Listed are 16 crystals that contain tantalum with their Debye temperature and Young's modulus, as calculated in UPET with PET-OMat-S.

| crystal | structure | elastic Debye temperature (K) | Young's modulus (GPa) |
|---|---|---|---|
| Ta6W | Fmmm | 204.30 | 118 |
| Ta3Ge | Pm-3n | 275.14 | 179 |
| TaV2Mn3Sn2 | Amm2 | 328.19 | 141 |
| TaP | rock salt | 341.40 | 193 |
| TaCo3Cu2 | Cm | 347.49 | 168 |
| Ta4CN | P2_1/m | 367.30 | 277 |
| HfTa3Si2 | Fmm2 | 370.18 | 266 |
| Ti2TaNi6Pt3 | Pmm2 | 375.69 | 237 |
| TaIr5 | C2/m | 391.02 | 451 |
| TaAl12 | Im-3 | 395.35 | 92 |
| Ta3RuO8 | Cmmm | 466.03 | 243 |
| Ta5WC2N4 | Cm | 516.52 | 438 |
| Ta3Nb3C5N | C2 | 527.00 | 348 |
| Ta2VN3 | P-6 | 536.57 | 381 |
| TaNbN2 | Pbcm | 586.48 | 452 |
| TaVCN | Pmm2 | 641.79 | 466 |

At the top of the range in Young's modulus stood TaVCN with 466 GPa, and at the bottom TaAl12 with 92 GPa. Where the Young's modulus was higher, the Debye temperature was mostly higher too. Against this tendency, TaP had a higher Young's modulus than TaAl12 (193 GPa and 92 GPa) but a lower Debye temperature (341.40 K and 395.35 K). TaIr5 and TaNbN2 had nearly the same Young's modulus (451 GPa and 452 GPa) but clearly different Debye temperature: 391.02 K against 586.48 K.

Whether every crystal listed here can actually be made was not established by these calculations. Some are known only as calculated structures.